## Films that contain thorium: mean nearest-neighbour distance, surface energy, work function and density of states near the Fermi level

The table lists mean nearest-neighbour distance, surface energy, work function and density of states near the Fermi level for 14 films that contain thorium, calculated with PBEsol in the unnamed plane-wave code.

```
crystal        crystal structure    film  mean nearest-neighbour distance (Å)  surface energy (J/m²)  work function (eV)  DOS within 0.2 eV of the Fermi level (states/eV per atom)
ThBi2(100)                P4/nmm   4.5 Å                                3.097                  0.841                4.67                                                        0.5
ThRh2Si2(100)             I4/mmm   4.1 Å                                2.443                  2.049                4.47                                                        0.9
ThB6(311)                  Pm-3m   4.9 Å                                1.819                  2.464                4.27                                                        0.3
ThCo2Sn2(100)             P4/nmm   8.8 Å                                2.492                  1.154                4.22                                                        0.9
ThAl2(11-20)              P6/mmm   4.4 Å                                2.814                  1.590                4.09                                                        1.5
ThRhSi3(100)                I4mm   6.4 Å                                2.489                  1.510                3.96                                                        0.6
ThSbTe(100)               P4/nmm  10.9 Å                                3.147                  0.914                3.82                                                        0.6
ThGa4Co(110)                Cmcm  11.9 Å                                2.519                  1.492                3.74                                                        0.5
ThSi2(110)              I4_1/amd   4.3 Å                                2.619                  1.263                3.71                                                        0.6
ThAg2(10-11)              P6/mmm  10.3 Å                                2.881                  1.242                3.60                                                        0.8
Th3Ge2(101)               P4/mbm   7.3 Å                                2.870                  1.627                3.34                                                        0.9
Th2Al(101)                I4/mcm   6.7 Å                                3.018                  1.402                3.31                                                        1.4
ThRu2B2(001)                Fddd   7.5 Å                                2.170                  2.492                3.29                                                        0.6
ThPd(001)                   Pnma  11.6 Å                                2.873                  1.572                3.14                                                        1.1
```

The surface energy ranges from 0.841 J/m² for ThBi2(100) to 2.492 J/m² for ThRu2B2(001). In most cases, the surface energy decreases as the mean nearest-neighbour distance increases. An exception: the mean nearest-neighbour distance of ThPd(001) is larger than that of ThCo2Sn2(100) (2.873 Å against 2.492 Å), whereas its surface energy is higher (1.572 J/m² against 1.154 J/m²).